None of the values in this table are measured. The density and mean nearest-neighbour distance of these 19 crystals of space group P4/mmm come from PET-OMat-S calculations carried out in UPET. The mean atomic mass follows from the formula of each crystal and was not calculated.

| crystal | density (g/cm³) | mean nearest-neighbour distance (Å) | mean atomic mass (u) |
|---|---|---|---|
| CaLa | 3.75 | 3.71 | 89.5 |
| Ca2TiCrO6 | 4.01 | 2.07 | 27.6 |
| CoNi3Si8 | 4.85 | 2.32 | 38.3 |
| NiSnPF | 5.42 | 2.35 | 56.8 |
| Sn3PbSe2S2 | 6.03 | 3.00 | 98.2 |
| V2AlFe3 | 6.97 | 2.45 | 49.4 |
| TiTaAl2 | 7.11 | 2.83 | 70.7 |
| GaFe2NiN | 7.77 | 2.05 | 50.8 |
| Al3CdNi12 | 7.99 | 2.51 | 56.1 |
| Ti2SiPb3O9 | 8.27 | 2.07 | 59.3 |
| ZrHfO4 | 8.38 | 2.20 | 55.6 |
| FeCo | 8.41 | 2.47 | 57.4 |
| Zn2NiPd | 9.28 | 2.55 | 74.0 |
| FeNiPd2 | 10.07 | 2.65 | 81.8 |
| Nb6PdPt | 10.18 | 2.83 | 107.4 |
| TiTaAg2 | 10.61 | 2.85 | 111.1 |
| Hf3CrN4 | 11.99 | 2.16 | 80.4 |
| MnCoNiPt | 12.16 | 2.54 | 91.9 |
| GaPt | 14.24 | 2.73 | 132.4 |

As a rule, the crystals with a larger mean nearest-neighbour distance also have a higher mean atomic mass, though the rule is not strict. A counterexample is Al3CdNi12, which has a larger mean nearest-neighbour distance than Hf3CrN4 (2.51 Å against 2.16 Å) and still a mean atomic mass that is lower (56.1 u against 80.4 u). The largest mean nearest-neighbour distance in the table belongs to CaLa, at 3.71 Å, and the smallest to GaFe2NiN, at 2.05 Å.